The table lists 14 bismuth-doped crystals with their substitution energy, distance to the site's neighbours and change in volume per atom, calculated with PBEsol in the unnamed code.

```
crystal    crystal structure                                                               defect  substitution energy (eV)  mean distance to neighbours (Å)  change in volume (%)
ZrSiO4              I4_1/amd                                           Bi-doped, cell of 48 atoms                       9.0                             2.03                 3.672
SrSc2O4                 Cmcm                                           Bi-doped, cell of 42 atoms                       6.6                             2.33                 2.624
Ti3MoCN3                Amm2                                           Bi-doped, cell of 32 atoms                       5.8                             2.29                 4.124
HfTi2WO8                Cmm2                                           Bi-doped, cell of 24 atoms                       5.2                             2.28                 5.955
GeO2                    Pbcn                                           Bi-doped, cell of 24 atoms                       3.8                             2.16                 7.374
BeCd3S4                P-43m                                           Bi-doped, cell of 32 atoms                       3.4                             2.47                 2.827
GaCuSe2                I-42d                                           Bi-doped, cell of 32 atoms                       1.9                             2.62                 2.043
SiGe                      Cm  Bi-doped, −1% biaxial strain in the (10-10) plane, cell of 54 atoms                       1.5                             2.64                 0.888
InCuSe2                I-42d                                           Bi-doped, cell of 32 atoms                       1.3                             2.81                 1.543
Si7Sn3                   R3m                                           Bi-doped, cell of 40 atoms                       1.0                             2.68                 0.796
SnPbSe2                   P1                                           Bi-doped, cell of 24 atoms                       0.8                             2.99                 0.449
K2GeSnSb2               P3m1                                           Bi-doped, cell of 48 atoms                       0.6                             2.94                 0.724
In3Au2Sn                 R3m                                           Bi-doped, cell of 24 atoms                       0.4                             2.92                 1.065
Cu3SbS4                I-42m                                           Bi-doped, cell of 32 atoms                       0.1                             2.61                 0.952
```

The substitution energy ranges from 0.1 eV for Bi-doped Cu3SbS4 to 9.0 eV for Bi-doped ZrSiO4. A tendency is seen for the distance to the site's neighbours to be smaller in crystals whose substitution energy is higher. Against the tendency, the distance to the site's neighbours of Bi-doped InCuSe2 is larger than that of Bi-doped Cu3SbS4 (2.81 Å against 2.61 Å), although Bi-doped InCuSe2 has the higher substitution energy (1.3 eV against 0.1 eV). The 4 crystals that contain oxygen have a mean substitution energy of 6.2 eV, the others one of 1.7 eV.